For 6 crystals of space group R-3m, the volume per atom and minimum direct gap listed here come from calculations with rVV10, carried out in VASP.

| crystal | volume per atom (Å³) | minimum direct gap (eV) |
|---|---|---|
| RbYS2 | 27.46 | 2.855 |
| MgSc2Se4 | 28.07 | 1.794 |
| Sc2GeTe4 | 30.26 | 1.045 |
| PbBi2Te2S2 | 31.40 | 0.274 |
| Sc2SnTe4 | 31.87 | 0.757 |
| Sc2PbTe4 | 32.40 | 0.958 |

- As a rule, crystals with a larger minimum direct gap here have a smaller volume per atom, though the pattern is not without exceptions.
- Sc2PbTe4 and PbBi2Te2S2 go against the tendency: Sc2PbTe4 has the larger minimum direct gap of the two (0.958 eV against 0.274 eV), while its volume per atom is larger (32.40 Å³ against 31.40 Å³).
- Of all the crystals listed, Sc2PbTe4 has the largest volume per atom, namely 32.40 Å³, and RbYS2 the smallest, namely 27.46 Å³.
- Replacing a single element with the next one down its group of the periodic table raises the volume per atom at every step: Sc2GeTe4 30.26 Å³, Sc2SnTe4 31.87 Å³, Sc2PbTe4 32.40 Å³.